**Volumes per atom for a set of crystals that contain germanium**

I calculated the volumes per atom of 16 crystals that contain germanium with LDA in SIESTA, and the results are in the table below. The mean atomic mass column does not come from the calculations but from the chemical formula.

| crystal | structure | mean atomic mass (u) | volume per atom (Å³) |
|---|---|---|---|
| HfSiGe2O8 | Cmm2 | 39.99 | 9.657 |
| Co4Si3Ge | R3 | 49.08 | 10.648 |
| Ge3N4 | I-43d | 39.13 | 11.185 |
| Si3GeSn2N8 | Pm | 36.17 | 12.354 |
| Ni4SiGe3 | Pm | 60.09 | 12.527 |
| ZrCo6Ge6 | P6/mmm | 67.74 | 12.569 |
| AgGeB | P6_3/mmc | 63.77 | 14.443 |
| GeSnO2 | P4/nmm | 55.83 | 15.145 |
| ZrHfV2Si2Ge2 | Pmm2 | 71.63 | 15.543 |
| Si3Ge2Sn3C4 | P3m1 | 52.81 | 15.992 |
| Ge2Sn5C3 | R3m | 77.48 | 20.101 |
| AlGe2SbSe5 | P3m1 | 76.54 | 22.612 |
| GeSn2Se6 | P-31m | 87.10 | 24.130 |
| Ge5Sn | Imm2 | 80.31 | 24.523 |
| Ge2Se6C | C222 | 70.12 | 29.635 |
| MgGeTeSe | P-6m2 | 75.88 | 32.672 |

Crystals with a larger volume per atom mostly have a higher mean atomic mass as well. This does not hold for Si3Ge2Sn3C4 and ZrCo6Ge6. Although Si3Ge2Sn3C4 has a larger volume per atom, 15.992 Å³ against 12.569 Å³, its mean atomic mass of 52.81 u is lower than the 67.74 u of ZrCo6Ge6. Si3GeSn2N8 and Ni4SiGe3 are a useful pair here: almost the same volume per atom (12.354 Å³ versus 12.527 Å³), but a clearly different mean atomic mass (36.17 u versus 60.09 u).